## Crystals of three elements compared by mean nearest-neighbour distance and Fermi velocity

The table below lists 10 crystals of three elements with their mean nearest-neighbour distance and Fermi velocity, all of them calculated with LDA in Quantum ESPRESSO.

| crystal | mean nearest-neighbour distance (Å) | mean Fermi velocity (×10⁵ m/s) |
|---|---|---|
| YInPd2 (Heusler) | 2.866 | 6.7 |
| TaNbC (P3m1) | 2.165 | 3.4 |
| ScInAu2 (Heusler) | 2.862 | 7.3 |
| AlCu2Ru (Heusler) | 2.511 | 3.9 |
| NiAu2Sn (Heusler) | 2.750 | 6.5 |
| ScAlPd2 (Heusler) | 2.702 | 6.4 |
| TiMoN2 (P4/mmm) | 2.107 | 5.7 |
| SnPbBi2 (R3m) | 3.131 | 9.9 |
| WTeSe (P3m1) | 2.590 | 3.5 |
| TiTaAl2 (Pmmm) | 2.764 | 4.3 |

If you run down the column, SnPbBi2 has the largest mean nearest-neighbour distance at 3.131 Å, and TiMoN2 has the smallest at 2.107 Å. There is a tendency here: where the mean nearest-neighbour distance is larger, the Fermi velocity is usually higher too. An exception is WTeSe: its mean nearest-neighbour distance is larger than that of TiMoN2 (2.590 Å against 2.107 Å), yet its Fermi velocity is lower (3.5 ×10⁵ m/s against 5.7 ×10⁵ m/s). We see the same kind of exception again with TiTaAl2 and ScAlPd2. Here TiTaAl2 has the larger mean nearest-neighbour distance, 2.764 Å against 2.702 Å for ScAlPd2, so you might expect its Fermi velocity to follow, but the Fermi velocity of TiTaAl2 is lower, at 4.3 ×10⁵ m/s compared with 6.4 ×10⁵ m/s.